Results for crystals of space group I-42d: band gaps

The table below lists the band gaps of 12 crystals of space group I-42d, calculated with WC in GPAW. These values refer to structures relaxed beforehand with r2SCAN. Unlike the other columns, the mean atomic mass is taken from the formula rather than from any calculation. The band gaps from WC are, as a rule, underestimates of the measured values.

| crystal | band gap (eV) | mean atomic mass (u) |
|---|---|---|
| MgSiP2 | 1.268 | 28.6 |
| MgGeN2 | 2.663 | 31.2 |
| MgGeP2 | 1.334 | 39.7 |
| BeSiAs2 | 0.930 | 46.7 |
| GaCuS2 | 0.787 | 49.3 |
| CuInS2 | 0.000 | 60.6 |
| SnS2 | 1.839 | 60.9 |
| ZnSnAs2 | 0.000 | 83.5 |
| InAgSe2 | 0.000 | 95.2 |
| In2SnTe | 0.000 | 119.0 |
| MgGeBi2 | 0.000 | 128.7 |
| Lu2SnTe | 0.280 | 149.1 |

For the 3 crystals that contain indium, the band gap averages 0.000 eV. The remaining crystals average 1.011 eV. As a rule, though not without exceptions, a larger band gap goes together with a lower mean atomic mass in this table. One departure from the trend: SnS2 has a larger band gap than BeSiAs2 (1.839 eV versus 0.930 eV), while its mean atomic mass is higher (60.9 u versus 46.7 u). The same departure from the tendency appears for Lu2SnTe and CuInS2. Although Lu2SnTe has the larger band gap of the two (0.280 eV versus 0.000 eV), its mean atomic mass is higher: 149.1 u against 60.6 u.